The following Fermi velocities of 10 crystals that contain copper come from calculations I ran in VASP with SCAN. The crystal structures were relaxed beforehand with PBEsol. Unlike the other columns, the mean atomic mass is fixed by the formula.

\begin{tabular}{lrrr}
\hline
crystal & structure & mean atomic mass (u) & mean Fermi velocity (×10⁵ m/s) \\
\hline
GaCoCu2 & Heusler & 63.9 & 2.76 \\
ZrCu & CsCl type & 77.4 & 2.79 \\
TiCuW2 & R3m & 119.8 & 2.98 \\
Co2CuRu & Imm2 & 70.6 & 3.05 \\
Co2NiCu & R3m & 60.0 & 3.73 \\
AlCoCu2 & P4mm & 53.3 & 4.85 \\
CuS & P4\_2/mmc & 47.8 & 6.39 \\
CaCuSeO & Pmmm & 49.6 & 6.46 \\
Cu2Pt & Immm & 107.4 & 6.61 \\
LiAlCuAu & F-43m & 73.6 & 12.34 \\
\hline
\end{tabular}

LiAlCuAu has the highest Fermi velocity in the table, at 12.34 ×10⁵ m/s, and GaCoCu2 the lowest, at 2.76 ×10⁵ m/s. There is no evident tendency linking Fermi velocity and mean atomic mass among these entries. Averaged over the 4 crystals that contain cobalt, the Fermi velocity is 3.60 ×10⁵ m/s. For the rest it is 6.26 ×10⁵ m/s.